### Computed gap between filled and empty levels, change in volume per atom and distance to the site's neighbours of point defects in crystals that contain aluminium

Below are the gap between filled and empty levels, change in volume per atom and distance to the site's neighbours of 8 point defects in crystals that contain aluminium. All values come from PBEsol calculations run in the unnamed code.

```
crystal    crystal structure                      defect  gap between filled and empty levels (eV)  change in volume (%)  mean distance to neighbours (Å)
AlGaInSb3                 Cm  Se-doped, cell of 36 atoms                                      0.00                 0.162                           2.6860
AlP              zinc blende  Cl-doped, cell of 54 atoms                                      0.15                 0.155                           2.6393
Al2Ru                 I4/mmm  Ge-doped, cell of 48 atoms                                      0.00                 0.082                           2.8004
LaAlO3                  R-3c  Lu-doped, cell of 40 atoms                                      4.17                -0.718                           2.6380
Al2O3                   R-3c  Ce-doped, cell of 40 atoms                                      0.22                 4.745                           2.3053
AlSb             zinc blende  Hg-doped, cell of 54 atoms                                      0.00                 0.438                           2.7517
AlCuS2                 I-42d  Pb-doped, cell of 32 atoms                                      0.00                 3.238                           2.6399
Sc2AlGaN4                I-4  In-doped, cell of 32 atoms                                      2.70                 2.361                           2.1404
```

Despite a similar distance to the site's neighbours of 2.6393 Å for Cl-doped AlP and 2.6380 Å for Lu-doped LaAlO3, the two differ in gap between filled and empty levels: 0.15 eV against 4.17 eV. Crystals with a larger distance to the site's neighbours tend to have a smaller gap between filled and empty levels, though not without exception. Lu-doped LaAlO3 is an exception to this: its distance to the site's neighbours is larger than that of Ce-doped Al2O3 (2.6380 Å against 2.3053 Å), yet its gap between filled and empty levels is larger (4.17 eV against 0.22 eV).